# Computed data for sheets that contain sulfur: mean nearest-neighbour distance and energy above the bulk

The table lists the calculated mean nearest-neighbour distance and energy above the bulk of 6 sheets that contain sulfur, obtained with r2SCAN+D4 in the unnamed code.

```
crystal             form  mean nearest-neighbour distance (Å)  energy above the bulk (J/m²)
Cu2SO4      single layer                               1.5857                          0.57
InS             3 layers                               2.5445                          0.42
GaInS2          3 layers                               2.4298                          0.24
Bi4SeS5         2 layers                               2.7781                          0.24
In2SeS          4 layers                               2.5848                          0.21
In6Te2Se3S  single layer                               2.6434                          0.20
```

Crystals with a higher energy above the bulk tend to have a smaller mean nearest-neighbour distance. Against this tendency, Bi4SeS5 has a higher energy above the bulk than In2SeS (0.24 J/m² and 0.21 J/m²) and still a larger mean nearest-neighbour distance (2.7781 Å and 2.5848 Å). Among these crystals, Cu2SO4 has the highest energy above the bulk, at 0.57 J/m², and In6Te2Se3S the lowest energy above the bulk, at 0.20 J/m².